For 11 crystals of space group Pbcn, the band gaps were calculated with PBE using SIESTA, and the results are given below. Values of mean atomic mass follow from each formula and are not outputs of the calculations.

```json
[
  {"crystal": "W2C", "mean atomic mass (u)": 126.6, "band gap (eV)": 0.00},
  {"crystal": "TaBiO4", "mean atomic mass (u)": 75.7, "band gap (eV)": 2.92},
  {"crystal": "HfO2", "mean atomic mass (u)": 70.2, "band gap (eV)": 4.59},
  {"crystal": "Mo2C", "mean atomic mass (u)": 68.0, "band gap (eV)": 0.00},
  {"crystal": "BiVO4", "mean atomic mass (u)": 54.0, "band gap (eV)": 2.49},
  {"crystal": "BiPO4", "mean atomic mass (u)": 50.7, "band gap (eV)": 3.14},
  {"crystal": "NbO2", "mean atomic mass (u)": 41.6, "band gap (eV)": 0.00},
  {"crystal": "ZrO2", "mean atomic mass (u)": 41.1, "band gap (eV)": 4.18},
  {"crystal": "GeO2", "mean atomic mass (u)": 34.9, "band gap (eV)": 1.25},
  {"crystal": "NbVO4", "mean atomic mass (u)": 34.6, "band gap (eV)": 0.00},
  {"crystal": "TiO2", "mean atomic mass (u)": 26.6, "band gap (eV)": 2.58}
]
```

- Replacing one element by the next in its group raises the band gap at each step: TiO2 2.58 eV, ZrO2 4.18 eV, HfO2 4.59 eV.
- In this table, mean atomic mass and band gap show no clear relation.
- NbO2 and ZrO2 have nearly the same mean atomic mass, 41.6 u and 41.1 u, but clearly different band gap: 0.00 eV against 4.18 eV.